Calculated band gap, ionisation energy and electron affinity for films with (11-20) faces

We look at 7 films with (11-20) faces in this table. The band gap, ionisation energy and electron affinity were calculated with LDA, using PySCF. The crystal structures were relaxed beforehand with a different method, PBE.

```
crystal         crystal structure   film  band gap (eV)  ionisation energy (eV)  electron affinity (eV)
Al2InP3(11-20)               P3m1  8.0 Å            1.4                   5.757                   4.359
InBP2(11-20)                 P3m1  3.7 Å            0.8                   5.473                   4.636
AlInAs2(11-20)                R3m  6.3 Å            0.5                   5.400                   4.931
SiC2(11-20)                  P3m1  5.9 Å            0.3                   5.367                   5.020
Pb2TeS(11-20)                R-3m  4.4 Å            1.4                   5.141                   3.729
SnPbSeS(11-20)                R3m  4.3 Å            1.2                   5.038                   3.796
SnC(11-20)                   P3m1  3.6 Å            0.4                   4.448                   4.093
```

Crystals with a larger electron affinity tend to have a smaller band gap. InBP2(11-20) and SnC(11-20) break the pattern. InBP2(11-20) has the larger electron affinity, at 4.636 eV against 4.093 eV. Its band gap, 0.8 eV, is larger than the 0.4 eV of SnC(11-20).